I ran r2SCAN0 calculations in VASP for 9 crystals of three elements, and the table collects the resulting minimum direct gaps. The structures themselves come from an earlier relaxation with PBE+D3(BJ). The mean atomic mass is not a result of the calculations. I read it off the formula.

```
crystal         mean atomic mass (u)  minimum direct gap (eV)
Bi2Te2Se (R3m)                 150.4                      1.5
BiSbTe3 (R3m)                  142.7                      0.9
Sb2Te2Se (R3m)                 115.5                      0.8
ZrPtSe4 (P2/m)                 100.4                      1.8
BiSbS3 (R3m)                    85.4                      1.5
Sc2Te2Se (R3m)                  84.8                      2.8
SiSeS (P3m1)                    46.4                      3.2
CdH2O2 (P-3m1)                  29.3                      4.8
AlBN2 (P-6m2)                   16.5                      4.7
```

I see a general tendency for the mean atomic mass to be lower when the minimum direct gap is larger. It is a tendency, not a law. Bi2Te2Se and Sb2Te2Se break the pattern. With 1.5 eV, Bi2Te2Se has the larger minimum direct gap (against 0.8 eV for Sb2Te2Se), while its mean atomic mass of 150.4 u is higher than the 115.5 u of Sb2Te2Se.

Averaging the minimum direct gap gives 1.1 eV for the 3 crystals that contain antimony and 3.1 eV for all the others. The largest minimum direct gap in the table belongs to CdH2O2, at 4.8 eV, and the smallest to Sb2Te2Se, at 0.8 eV.